## Crystals of space group P3m1 that contain sulfur: maximum atomic spin moment and density of states near the Fermi level

Using LDA in GPAW 26.7.0, we calculated the maximum atomic spin moment and density of states near the Fermi level of 16 crystals of space group P3m1 that contain sulfur, and the results are listed below. The structures used here had been relaxed beforehand with a different method, PBE+D3(BJ). The column for mean atomic mass is taken from the formula of each crystal, not from the calculations.

```
crystal    mean atomic mass (u)  max. spin moment of an atom (μB)  DOS within 0.2 eV of the Fermi level (states/eV per atom)
NbReSe2S2                  83.5                              0.00                                                        0.7
TiReSe3S                   83.8                              0.00                                                        0.7
TaReSeS3                   90.4                              0.00                                                        0.7
VMoSeS3                    53.7                              0.00                                                        0.5
NbReSe3S                   91.3                              0.00                                                        0.8
TaReSe3S                  106.0                              0.00                                                        0.8
V2TeSeS2                   62.1                              0.00                                                        1.0
VReTeS3                    76.8                              0.33                                                        0.9
VWSe3S                     84.0                              0.49                                                        0.4
VWTe2S2                    92.4                              0.50                                                        0.4
HfTaVS6                    67.0                              0.75                                                        0.4
HfNbVS6                    57.2                              0.88                                                        0.5
HfVSe3S                    83.1                              0.91                                                        0.4
ZrVSe2S2                   60.7                              1.01                                                        0.4
VSbS4                      50.2                              1.02                                                        0.5
VSnSe2S2                   65.3                              1.06                                                        0.4
```

A mean maximum atomic spin moment of 0.63 μB applies to the 11 crystals that contain vanadium, against 0.00 μB for all other entries. Crystals with a larger maximum atomic spin moment tend to have a lower density of states near the Fermi level, though there are exceptions. Exceptions exist. Take VSbS4: its maximum atomic spin moment, 1.02 μB, is larger than that of VWSe3S, 0.49 μB. Yet its density of states near the Fermi level, 0.5 states/eV per atom, is higher than that of VWSe3S, 0.4 states/eV per atom.